For 15 crystals of space group Fmmm, the table gives the band gap on the k-point mesh, maximum atomic spin moment and formation energy that VASP yields at the PBE+U level. Zero stands for any gap under 0.1 eV.

| crystal | gap on the k-point mesh (eV) | max. spin moment of an atom (μB) | formation energy (eV/atom) |
|---|---|---|---|
| Gd2Rh5B4 | 0.00 | 6.96 | −0.70 |
| Gd2AuSi3 | 0.00 | 6.93 | −0.76 |
| GdGa8Cu2Rh2 | 0.00 | 6.93 | −0.39 |
| Eu3Rh8C6 | 0.00 | 6.75 | 0.09 |
| Eu2Au5C4 | 0.00 | 6.75 | 0.94 |
| Sr4La2Mn6O13 | 0.00 | 4.39 | −2.61 |
| Sr4V2Mn2O9 | 0.00 | 4.30 | −2.61 |
| Ba2Fe3AgO6 | 1.19 | 3.70 | −1.82 |
| Sr4In2Fe2O9 | 1.66 | 3.67 | −2.35 |
| Sr2Mn3CuO6 | 0.24 | 3.36 | −1.96 |
| Ba4La2Co6O13 | 1.70 | 2.59 | −2.35 |
| Na2TiCr2O7 | 0.35 | 2.42 | −2.37 |
| Ca2LiCo3O6 | 0.81 | 1.31 | −1.96 |
| Li2V3O7 | 1.04 | 1.07 | −2.43 |
| Ba2NaNi3O6 | 1.42 | 1.03 | −1.76 |

A larger maximum atomic spin moment tends to go with a smaller band gap on the k-point mesh in this set. Sr4In2Fe2O9 and Ca2LiCo3O6 run against this tendency: Sr4In2Fe2O9 has the larger maximum atomic spin moment of the two (3.67 μB against 1.31 μB), yet its band gap on the k-point mesh, 1.66 eV, is larger than that of Ca2LiCo3O6, 0.81 eV. Ba2Fe3AgO6 and Na2TiCr2O7 likewise break the pattern. Ba2Fe3AgO6 shows the larger maximum atomic spin moment, 3.70 μB compared with 2.42 μB, but its band gap on the k-point mesh is larger, at 1.19 eV compared with 0.35 eV for Na2TiCr2O7. The mean band gap on the k-point mesh reaches 1.44 eV among the 3 crystals that contain barium and 0.34 eV among the rest.